Let's look at 13 crystals of space group Cmmm. We use the unnamed code with PBE to calculate their density and volume per atom, and the table sums them up. We don't compute the mean atomic mass. It follows directly from the chemical formula.

| crystal | mean atomic mass (u) | density (g/cm³) | volume per atom (Å³) |
|---|---|---|---|
| Lu | 174.97 | 9.4 | 30.77 |
| MnRhBi3 | 156.96 | 10.2 | 25.50 |
| Ti3Ta5 | 131.04 | 12.1 | 18.04 |
| HfBr | 129.20 | 9.4 | 22.77 |
| SbSeBr3 | 88.09 | 3.6 | 40.32 |
| HfMnN2 | 65.36 | 6.8 | 15.87 |
| NaRh | 62.95 | 6.3 | 16.63 |
| Ga3B2As | 50.95 | 5.6 | 15.22 |
| Si5P | 28.57 | 2.7 | 17.90 |
| KC | 25.55 | 1.9 | 21.99 |
| NiO5 | 23.11 | 3.3 | 11.48 |
| Si2B3 | 17.72 | 2.8 | 10.39 |
| Be3Al2 | 16.20 | 1.7 | 15.69 |

- When the density goes up, the mean atomic mass mostly goes up with it.
- Ti3Ta5 breaks this: its density is 12.1 g/cm³ against 9.4 g/cm³ for Lu, so it has the higher density, yet its mean atomic mass of 131.04 u is lower than the 174.97 u of Lu.
- Lu loses on density to Ti3Ta5 despite its heavier atoms, because they are spread out more (30.77 Å³ per atom against 18.04 Å³). Density is mean atomic mass divided by volume per atom, and here the volume wins.
- Ti3Ta5 has the highest density in the table, 12.1 g/cm³, and Be3Al2 has the lowest, 1.7 g/cm³.